Below are 12 crystals of space group Fmm2 with their transverse speed of sound and mean nearest-neighbour distance. The values come from calculations with PET-OMat-S, run in UPET. Unlike the other values, the mean atomic mass follows directly from the formula.

| crystal | transverse speed of sound (km/s) | mean nearest-neighbour distance (Å) | mean atomic mass (u) |
|---|---|---|---|
| SiGe4Sn3C8 | 4.4 | 2.0087 | 48.18 |
| Al2Ga2As3P | 3.2 | 2.4285 | 56.14 |
| In8AsN7 | 2.7 | 2.2141 | 68.22 |
| Al2NiCu2Rh3 | 2.5 | 2.5750 | 68.56 |
| Co7Pt | 2.9 | 2.4934 | 75.95 |
| MnFe4Ni8PdPt2 | 2.7 | 2.5151 | 77.78 |
| Al2In2SbAs3 | 2.5 | 2.5706 | 78.77 |
| W3Si4Ge2 | 3.7 | 2.6241 | 89.90 |
| Cu2HgGeTe2S2 | 1.8 | 2.4459 | 89.95 |
| Al2In2Sb3As | 2.3 | 2.6388 | 90.48 |
| Ag12SnSb3 | 1.3 | 2.9813 | 111.15 |
| In3Au12Sb | 0.9 | 2.9479 | 176.87 |

Most pairs of crystals follow one pattern. The one with the higher mean atomic mass has the lower transverse speed of sound. One exception is W3Si4Ge2 against Al2NiCu2Rh3. W3Si4Ge2 has the higher mean atomic mass (89.90 u against 68.56 u), but its transverse speed of sound is higher: 3.7 km/s against 2.5 km/s. The transverse speed of sound ranges from 0.9 km/s for In3Au12Sb to 4.4 km/s for SiGe4Sn3C8. The mean transverse speed of sound is 1.8 km/s for the 4 crystals that contain antimony and 3.0 km/s for the rest. W3Si4Ge2 and Cu2HgGeTe2S2 nearly match in mean atomic mass, at 89.90 u and 89.95 u. They differ clearly in transverse speed of sound, at 3.7 km/s and 1.8 km/s.